Summary of density of states near the Fermi level and mean nearest-neighbour distance for films with (010) faces that contain carbon

All values in the table are calculated. They cover the density of states near the Fermi level and mean nearest-neighbour distance of 9 films with (010) faces that contain carbon and come from r2SCAN runs in VASP 6.6.1.

| crystal | crystal structure | film | DOS within 0.2 eV of the Fermi level (states/eV per atom) | mean nearest-neighbour distance (Å) |
|---|---|---|---|---|
| Hf2TaC3(010) | Immm | 9.1 Å | 0.19 | 2.214 |
| Ta3NbC4(010) | C2/m | 7.9 Å | 0.44 | 2.140 |
| WMo2C3(010) | Cm | 8.7 Å | 0.39 | 2.126 |
| TiTaAl2C4(010) | C2/m | 7.7 Å | 0.26 | 2.094 |
| Nb2CrCN2(010) | Imm2 | 4.3 Å | 0.38 | 2.081 |
| Ta2NbCN2(010) | Amm2 | 13.7 Å | 0.34 | 2.064 |
| Ti2Mo2CN(010) | Imm2 | 6.3 Å | 0.82 | 2.026 |
| Ta5NbC3N3(010) | Amm2 | 4.5 Å | 0.97 | 2.006 |
| YNiC2(010) | Amm2 | 4.5 Å | 0.70 | 1.756 |

On the whole, the density of states near the Fermi level is lower where the mean nearest-neighbour distance is larger. The tendency does not hold for Ta3NbC4(010) against Ta2NbCN2(010): the mean nearest-neighbour distance is larger for Ta3NbC4(010) (2.140 Å against 2.064 Å), whereas its density of states near the Fermi level is higher (0.44 states/eV per atom against 0.34 states/eV per atom).